Calculated band gaps of crystals of space group I4_1/amd

This table gives band gaps for 9 crystals of space group I4_1/amd. The values are not measured. They were calculated with LDA, using CP2K. The crystal structures were relaxed beforehand with a different method, PBEsol. Unlike the other columns, the mean atomic mass is fixed by the formula and needs no calculation.

| crystal | mean atomic mass (u) | band gap (eV) |
|---|---|---|
| CoNiSi4 | 38.3 | 0.000 |
| FeB | 33.3 | 0.000 |
| Mo2N | 68.6 | 0.000 |
| YScN2 | 40.5 | 0.000 |
| YAlN2 | 36.0 | 0.994 |
| YInN2 | 57.9 | 1.241 |
| ScInN2 | 46.9 | 1.495 |
| YGaN2 | 46.7 | 1.552 |
| TiO2 | 26.6 | 1.962 |

The series YAlN2 0.994 eV, YGaN2 1.552 eV, YInN2 1.241 eV differs in one element only, which moves down a group of the periodic table. Along the series the band gap goes up at some steps and down at others. For these crystals, the band gap and the mean atomic mass are not related in any obvious way.

Band gaps calculated with LDA are usually smaller than measured ones.